# Crystals that contain scandium: calculated maximum zone-centre phonon frequency without LO shift and volume per atom

For 11 crystals that contain scandium, the table lists the maximum zone-centre phonon frequency without LO shift and volume per atom as computed with r2SCAN+SOC. I ran all calculations in the unnamed plane-wave code.

| crystal | max. phonon at Γ, no LO shift (cm⁻¹) | volume per atom (Å³) |
|---|---|---|
| Sc3AlN4 (Cmmm) | 710 | 10.7 |
| Sc3GaN4 (Cmmm) | 681 | 10.9 |
| ScN (rock salt) | 301 | 11.4 |
| Sc3InN4 (Cmmm) | 632 | 11.7 |
| ScS (rock salt) | 316 | 17.7 |
| ScP (rock salt) | 301 | 18.8 |
| ScSe (rock salt) | 238 | 20.4 |
| ScAs (rock salt) | 234 | 20.5 |
| ScSb (rock salt) | 209 | 25.4 |
| ScTe (rock salt) | 199 | 25.5 |
| ScBi (rock salt) | 188 | 27.0 |

At the upper end of the maximum zone-centre phonon frequency without LO shift values lies Sc3AlN4 with 710 cm⁻¹. At the lower end lies ScBi with 188 cm⁻¹. I observe a tendency for the volume per atom to decrease as the maximum zone-centre phonon frequency without LO shift increases, with some exceptions.

An exception: ScS has a higher maximum zone-centre phonon frequency without LO shift than ScN (316 cm⁻¹ against 301 cm⁻¹), yet its volume per atom of 17.7 Å³ is larger than the 11.4 Å³ of ScN. The maximum zone-centre phonon frequency without LO shift decreases monotonically in the series ScS 316 cm⁻¹, ScSe 238 cm⁻¹, ScTe 199 cm⁻¹.